**Calculated elastic constant C13, mean nearest-neighbour distance, longitudinal speed of sound and elastic constant C12 for crystals that contain nitrogen**

Listed below are 10 crystals that contain nitrogen together with their elastic constant C13, mean nearest-neighbour distance, longitudinal speed of sound and elastic constant C12, each obtained from a MACE-MPA-0 calculation in MACE.

```
crystal,C13 (GPa),mean nearest-neighbour distance (Å),longitudinal speed of sound (km/s),C12 (GPa)
Y2In3N5 (R-3m),72,2.39,5.82,98
AlIn3P3N (P3m1),45,2.35,5.25,63
Zr2HfCN2 (I4mm),134,2.27,7.28,169
ScGaN2 (P4/mmm),131,2.21,7.88,68
TaCrMo2N4 (P3m1),248,2.15,7.56,225
Al2Ga3InAs3N3 (P31m),52,2.11,4.92,57
Ti2NbVN4 (R3m),200,2.11,8.12,154
Ta2MoN3 (P-6),206,2.05,5.51,298
CrBeN2 (P6_3/mmc),126,1.92,8.98,270
AlFe3N4 (R3m),58,1.85,5.91,116
```

- Taken as a whole, the table suggests that a higher elastic constant C13 usually accompanies a higher elastic constant C12.
- An exception is CrBeN2 compared with Ti2NbVN4: although the elastic constant C12 of CrBeN2 is higher (270 GPa against 154 GPa), its elastic constant C13 is lower (126 GPa against 200 GPa).
- In terms of elastic constant C13, TaCrMo2N4 (248 GPa) and AlIn3P3N (45 GPa) mark the two ends of the range.
- Among the crystals that contain aluminium, 3 in all, the mean elastic constant C13 comes to 52 GPa, whereas the other entries give a mean of 160 GPa.